### Sheets that contain sulfur and their minimum direct gap, layer spacing and mean nearest-neighbour distance

The following table gives minimum direct gap, layer spacing and mean nearest-neighbour distance for 8 sheets that contain sulfur. Each value is a calculated one. The method is PBEsol+D3, and the program is SIESTA 5.4.2.

| crystal | form | minimum direct gap (eV) | layer spacing (Å) | mean nearest-neighbour distance (Å) |
|---|---|---|---|---|
| SiPbCS | 2 layers | 0.31 | 7.86 | 2.041 |
| Ga4SeS3 | 2 layers | 1.99 | 7.66 | 2.361 |
| Al2SeS | 2 layers | 2.45 | 7.97 | 2.390 |
| Ga2SeS | parallel, S over Se | 2.08 | 8.43 | 2.403 |
| InS | 3 layers | 1.76 | 4.15 | 2.560 |
| SnS2 | 4 layers | 1.31 | 5.64 | 2.589 |
| In3Se2S | 2 layers | 1.25 | 8.09 | 2.592 |
| In4Se3S | 2 layers | 1.26 | 8.27 | 2.608 |

The smallest minimum direct gap belongs to SiPbCS (0.31 eV). The largest belongs to Al2SeS (2.45 eV). We find no clear link between the mean nearest-neighbour distance and the minimum direct gap here.